# Computed values of mean nearest-neighbour distance and density of states near the Fermi level, crystals that contain cobalt

The table below lists 6 crystals that contain cobalt with their mean nearest-neighbour distance and density of states near the Fermi level. All values were calculated with WC in SIESTA 5.4.2.

```
crystal	structure	mean nearest-neighbour distance (Å)	DOS within 0.2 eV of the Fermi level (states/eV per atom)
Ti4AlCoN2	P-6m2	2.22	0.7
Ti2Al3Co	P4mm	2.61	0.8
CoPd3B4	Pm	2.01	0.4
CoCu3	Imm2	2.44	0.8
CoW	CsCl type	2.58	1.8
CoNi3B4	Pm	1.95	0.5
```

CoW has the highest density of states near the Fermi level of all entries (1.8 states/eV per atom), while CoPd3B4 has the lowest (0.4 states/eV per atom). On the whole, a larger mean nearest-neighbour distance tends to come with a higher density of states near the Fermi level. Ti2Al3Co and CoW go against this tendency. With a mean nearest-neighbour distance of 2.61 Å, Ti2Al3Co is above CoW (2.58 Å), while the density of states near the Fermi level of Ti2Al3Co, 0.8 states/eV per atom, is lower than that of CoW, 1.8 states/eV per atom.